# Single layers, with computed effective hole mass and energy above the bulk

The following values of effective hole mass and energy above the bulk were computed for 11 single layers. All calculations were performed with PBE+D3(BJ) in VASP 6.6.1.

| crystal | hole mass (mₑ) | energy above the bulk (J/m²) |
|---|---|---|
| MgIn2Se4 | 1.004 | 0.298 |
| BiTeI | 0.788 | 0.302 |
| W2MoTeS5 | 0.542 | 0.543 |
| WMoSeS3 | 0.524 | 0.549 |
| SnS2 | 0.461 | 0.317 |
| Bi2Sb2Te4SeS | 0.423 | 0.451 |
| YInSe2S | 0.420 | 0.342 |
| In4TeSe2S | 0.285 | 0.284 |
| ScNbBr2N2 | 0.282 | 0.284 |
| HfSn2Se6 | 0.276 | 0.361 |
| Hf3TeS5 | 0.253 | 0.368 |

No clear relation between the effective hole mass and the energy above the bulk can be seen in this table. The 7 crystals that contain sulfur have a mean energy above the bulk of 0.408 J/m², whereas the mean for the others is 0.311 J/m².